# Calculated band gap and density for crystals of space group R-3m that contain oxygen

This table gives calculated values of the band gap and density for 6 crystals of space group R-3m that contain oxygen. All calculations were carried out with PBE in the unnamed plane-wave code.

```
crystal   band gap (eV)  density (g/cm³)
LaCuO2              2.5              5.3
Mg4Cd3O7            0.7              5.7
Mg4CdO5             2.3              4.6
Mg4Zn3O7            1.9              4.9
Mg4Hg3O7            0.0              8.2
Zn2Cu3O5            0.0              6.8
```

Of the crystals in the table, Mg4Hg3O7 has the highest density (8.2 g/cm³) and Mg4CdO5 the lowest density (4.6 g/cm³). If the crystals are compared in pairs, the one with the higher density usually has the smaller band gap. The trend does not hold everywhere. Compare LaCuO2 and Mg4CdO5, with a density of 5.3 g/cm³ and 4.6 g/cm³ respectively. Although LaCuO2 has the higher density, its band gap of 2.5 eV is larger than the 2.3 eV found for Mg4CdO5. The series Mg4Zn3O7 4.9 g/cm³, Mg4Cd3O7 5.7 g/cm³, Mg4Hg3O7 8.2 g/cm³ differs in one element only, taken successively down its group. Along it, the density rises each time.